For 11 crystals of space group R-3 that contain oxygen, the table gives the birefringence, electronic permittivity, static permittivity and mean nearest-neighbour distance as calculated with PBE in VASP 6.6.1.

```
crystal    birefringence, extraordinary less ordinary index  electronic relative permittivity  static relative permittivity  mean nearest-neighbour distance (Å)
La2MoO6                                              0.1950                              4.19                          26.1                                2.021
NaSbO3                                              -0.2394                              3.31                           8.1                                2.081
CaSnB2O6                                            -0.1532                              3.29                           9.2                                1.559
LiAsO3                                              -0.2453                              3.61                          11.2                                1.887
LiNbO3                                              -0.4242                              4.39                          25.0                                1.947
SrSnB2O6                                            -0.1496                              3.21                           9.6                                1.575
Sc2SnPbO6                                           -0.1901                              4.91                          21.3                                2.111
Li6MoO6                                              0.0960                              4.06                          16.7                                1.924
La2MgTiO6                                           -0.0726                              5.22                          78.0                                2.067
LiSbO3                                              -0.2153                              3.56                          11.0                                2.020
MgSiO3                                              -0.0367                              3.15                          10.0                                1.829
```

Sc2SnPbO6 has the largest mean nearest-neighbour distance in the table, 2.111 Å, and CaSnB2O6 has the smallest mean nearest-neighbour distance, 1.559 Å. Crystals with a larger mean nearest-neighbour distance mostly have a higher electronic permittivity as well. The tendency fails for NaSbO3 against LiNbO3: the mean nearest-neighbour distance of NaSbO3 is larger (2.081 Å versus 1.947 Å), and still its electronic permittivity is lower (3.31 versus 4.39). For NaSbO3 and La2MgTiO6, the mean nearest-neighbour distance is almost equal at 2.081 Å and 2.067 Å, whereas the electronic permittivity comes to 3.31 and 5.22. We cannot tell from such calculations whether every crystal here can be made. A few of them exist only on paper.